### Calculated minimum direct gap, shear modulus, density and lattice parameter a of crystals of space group Fm-3m

This section collects minimum direct gap, shear modulus, density and lattice parameter a for 7 crystals of space group Fm-3m. The values are results of HSE06 calculations carried out with VASP 6.6.1.

```
crystal    minimum direct gap (eV)  shear modulus (GPa)  density (g/cm³)   a (Å)
Ca2NbAlO6                      4.6                113.7              4.4   7.656
Sr2NbAlO6                      4.6                116.2              5.5   7.772
NbAlPb2O6                      3.8                 98.5              8.7   7.827
Ba2TiPbO6                      3.1                 91.1              7.4   8.236
K2PtCl6                        3.4                  7.3              3.3   9.922
Rb2PtCl6                       3.5                  6.6              3.7  10.131
Cs2PtCl6                       3.6                  5.4              3.9  10.486
```

There is a general tendency for the shear modulus to be lower in crystals whose lattice parameter a is larger. Against this trend, Sr2NbAlO6 has a larger lattice parameter a than Ca2NbAlO6 (7.772 Å versus 7.656 Å), and still the shear modulus of Sr2NbAlO6 is higher: 116.2 GPa against 113.7 GPa.